Listed are 12 crystals of two elements with their minimum direct gaps, as calculated in FLEUR with PBE. Relaxation of the structures had been done with LDA, ahead of the calculations listed here. The mean atomic mass was not calculated but followed from the formula.

| crystal | structure | mean atomic mass (u) | minimum direct gap (eV) |
|---|---|---|---|
| Bi2Se3 | Pnma | 131.0 | 0.959 |
| PtAs2 | C2/c | 115.0 | 0.556 |
| GeTe | R3m | 100.1 | 0.463 |
| ZnTe | wurtzite | 96.5 | 1.508 |
| PdAs2 | C2/c | 85.4 | 0.500 |
| MgTe | P6_3/mmc | 76.0 | 0.666 |
| NiAs2 | C2/c | 69.5 | 0.538 |
| La2O3 | P-3m1 | 65.2 | 3.956 |
| CeO2 | fluorite | 57.4 | 2.173 |
| SiGe | R-3m | 50.4 | 1.027 |
| SnO2 | Pbcn | 50.2 | 1.570 |
| ZrO2 | I4_1/amd | 41.1 | 4.221 |

Where the mean atomic mass was higher, the minimum direct gap was mostly smaller. Bi2Se3 and PdAs2 did not fit the tendency. Bi2Se3 had the higher mean atomic mass, 131.0 u against 85.4 u, and still the larger minimum direct gap, 0.959 eV against 0.500 eV. A mean minimum direct gap of 2.980 eV was found for the 4 crystals that contain oxygen, and of 0.777 eV for the others. Down the group (NiAs2 0.538 eV, PdAs2 0.500 eV, PtAs2 0.556 eV), the minimum direct gap went up at some steps and down at others. The minimum direct gap ranged from 0.463 eV for GeTe to 4.221 eV for ZrO2.